The following table reports calculated values of the distance to the site's neighbours, change in volume per atom and gap between filled and empty levels for 12 point defects in crystals that contain oxygen, obtained at the PBE level in the unnamed plane-wave code.

```
crystal,crystal structure,defect,mean distance to neighbours (Å),change in volume (%),gap between filled and empty levels (eV)
SiGeO4,Cmmm,"Cl-doped, cell of 24 atoms",2.222,9.77,0.00
TaVO5,P2_1/m,5% N,1.655,0.07,0.11
BaSrHfTiO6,F-43m,"Y-doped, cell of 40 atoms",2.740,-1.26,0.00
BiPO5,Cc,"Ge-doped, cell of 42 atoms",2.326,-1.42,0.12
Zr3TiO8,I-42m,"Hf-doped, cell of 48 atoms",2.054,-0.09,3.40
Ba2TiSnO6,Pmm2,"V-doped, cell of 40 atoms",1.962,-0.13,0.04
MgGeSnO5,Amm2,"F-doped, cell of 48 atoms",2.201,1.74,0.00
Zn3CdO4,Pm,"Sn-doped, −1.5% biaxial strain in the (001) plane, cell of 32 atoms",2.107,1.09,0.65
VCr2AlO6,R3,"Si-doped, cell of 40 atoms",1.838,-0.14,0.00
ZrO2,P2_1/c,"Nb-doped, cell of 24 atoms",2.138,-0.85,0.17
SiO2,P1,"As-doped, cell of 24 atoms",2.310,2.32,1.23
TaNb2BiO10,Amm2,"Hf-doped, cell of 28 atoms",2.012,4.00,0.11
```

Averaged over the 3 crystals that contain titanium, the gap between filled and empty levels is 1.15 eV, while the other crystals average 0.27 eV. Across the table, the gap between filled and empty levels and the distance to the site's neighbours appear largely unrelated.